For 10 nitrogen vacancies, the outward shift of the neighbours, maximum shift of a host atom and defect formation energy were computed with MACE using MACE-MPA-0. The values are collected in the table below.

| crystal | crystal structure | defect | mean outward shift of neighbours (Å) | max. shift of a host atom (Å) | defect formation energy (eV) |
|---|---|---|---|---|---|
| Si2N2O | Cmc2_1 | N vacancy, cell of 39 atoms | -0.136 | 0.165 | 4.77 |
| GaAlN2 | P3m1 | N vacancy (next to 1 Al and 3 Ga), cell of 35 atoms | -0.083 | 0.163 | 3.69 |
| Si2GeN4 | Cc | N vacancy (site 1 of 4), cell of 27 atoms | -0.067 | 0.282 | 3.28 |
| TaWN2 | P-6m2 | N vacancy, cell of 35 atoms | -0.045 | 0.065 | 2.24 |
| TiTaNb2N4 | P3m1 | N vacancy (next to 3 Nb and 3 Ta), cell of 31 atoms | -0.011 | 0.015 | 3.32 |
| Sc5InN6 | Cmmm | N vacancy (site 1 of 4), cell of 23 atoms | 0.035 | 0.145 | 1.90 |
| ZrHfCN | P3m1 | N vacancy, cell of 35 atoms | 0.061 | 0.133 | 2.95 |
| HfTi2CN2 | Imm2 | N vacancy (site 2 of 2), cell of 29 atoms | 0.075 | 0.118 | 3.17 |
| HfTiCN | R3m | N vacancy, cell of 27 atoms | 0.085 | 0.113 | 3.19 |
| Ba3N | P6_3/mcm | N vacancy, cell of 23 atoms | 0.217 | 0.230 | 0.46 |

The highest defect formation energy in the table, 4.77 eV, belongs to the N vacancy in Si2N2O, whereas the N vacancy in Ba3N has the lowest, 0.46 eV. A higher defect formation energy generally goes along with a smaller outward shift of the neighbours in this table. Counter to this trend, the defect formation energy of the N vacancy in HfTiCN (3.19 eV) is higher than that of the N vacancy in TaWN2 (2.24 eV), and yet the outward shift of the neighbours of the N vacancy in HfTiCN (0.085 Å) is larger than that of the N vacancy in TaWN2 (-0.045 Å). A further exception is provided by the N vacancy in HfTi2CN2 and the N vacancy in Sc5InN6. Although the N vacancy in HfTi2CN2 has the higher defect formation energy (3.17 eV against 1.90 eV), its outward shift of the neighbours is larger than that of the N vacancy in Sc5InN6 (0.075 Å against 0.035 Å). Defect energies in this section are for neutral defects, with atoms exchanged with the pure elements.